**Computed mean nearest-neighbour distance, entropy at 298 K and elastic constant C33 of crystals of two elements**

This table holds the mean nearest-neighbour distance, entropy at 298 K and elastic constant C33 that I calculated for 10 crystals of two elements. The calculations were done with PBEsol in Quantum ESPRESSO 7.5.

| crystal | structure | mean nearest-neighbour distance (Å) | entropy at 298 K (J/(K·mol of atoms)) | C33 (GPa) |
|---|---|---|---|---|
| ZrTe | WC type | 2.8966 | 34.2 | 207.8 |
| ScAu2 | I4/mmm | 2.8485 | 40.4 | 258.4 |
| ScPt | CsCl type | 2.8211 | 43.6 | 232.4 |
| Al2Cu | I4/mcm | 2.5081 | 27.9 | 198.3 |
| TaAu | P4/mmm | 2.8666 | 42.5 | 309.5 |
| IrRu2 | CdI2 type | 2.6409 | 31.7 | 746.9 |
| SiGe | P-6m2 | 2.3772 | 25.9 | 189.8 |
| Al5W | P6_322 | 2.7351 | 23.8 | 297.3 |
| GeO2 | P4_12_12 | 1.7542 | 20.2 | 40.6 |
| SnO2 | rutile | 2.0693 | 18.4 | 406.3 |

On the whole, a higher entropy at 298 K goes with a larger mean nearest-neighbour distance in this table. ScPt and ZrTe are an exception. ScPt has the higher entropy at 298 K (43.6 J/(K·mol of atoms) against 34.2 J/(K·mol of atoms)). Yet its mean nearest-neighbour distance is smaller, at 2.8211 Å against 2.8966 Å. The largest value of entropy at 298 K in this set, 43.6 J/(K·mol of atoms), is that of ScPt. The smallest, 18.4 J/(K·mol of atoms), is that of SnO2.